This table covers 6 films with (110) faces that contain ruthenium. Listed are density of states near the Fermi level and work function, calculated at the LDA level with GPAW. Crystal structures were relaxed beforehand with r2SCAN.

| crystal | crystal structure | film | DOS within 0.2 eV of the Fermi level (states/eV per atom) | work function (eV) |
|---|---|---|---|---|
| RuMoSi(110) | half-Heusler | 10.2 Å | 0.68 | 4.704 |
| Ta3Ru(110) | P4/mmm | 9.0 Å | 0.96 | 4.774 |
| TiRu(110) | CsCl type | 8.6 Å | 0.73 | 4.804 |
| NbAlRu2(110) | P4/mmm | 8.7 Å | 0.57 | 4.826 |
| Al3Ru2(110) | I4/mmm | 8.7 Å | 0.52 | 4.840 |
| AlRu(110) | CsCl type | 8.4 Å | 0.87 | 4.984 |

At the top of the density of states near the Fermi level range is Ta3Ru(110) with 0.96 states/eV per atom. At the bottom is Al3Ru2(110) with 0.52 states/eV per atom. In this table, work function and density of states near the Fermi level show no clear relation.